Here I collect 16 crystals that contain vanadium together with their mean nearest-neighbour distance and net spin moment per atom. All values come from my own PBE calculations in VASP. Whether all of these crystals can actually be made is not something these calculations reveal, and some are known only on paper.

```
crystal     structure  mean nearest-neighbour distance (Å)  net moment per atom (μB)
TaVN2          P4/mmm                                2.144                      0.28
TaVFe2O8         Amm2                                1.816                      0.83
TmVO4        I4_1/amd                                1.819                      0.33
TiV2CN2         P-6m2                                2.104                      0.22
MgV4Mn3O12       Im-3                                1.996                      0.95
V3CrO8           Immm                                1.903                      0.42
HfVSi8C10          Cm                                1.907                      0.05
VSiSnC           P3m1                                2.084                      0.79
Ba2HfVO6       P4/mmm                                2.175                      0.10
MgV2O4         spinel                                1.988                      0.57
NaVS2           P-3m1                                2.559                      0.50
Ti2NbVO8         C2/m                                1.979                      0.17
Ca3VPO7          I4mm                                1.971                      0.13
NbVS4            Cmmm                                2.374                      0.16
Hf2TaVO8         P2/m                                2.006                      0.16
LiVNiO4          Cmcm                                1.799                      0.29
```

If there is a connection between mean nearest-neighbour distance and net spin moment per atom in these crystals, the table does not show it clearly.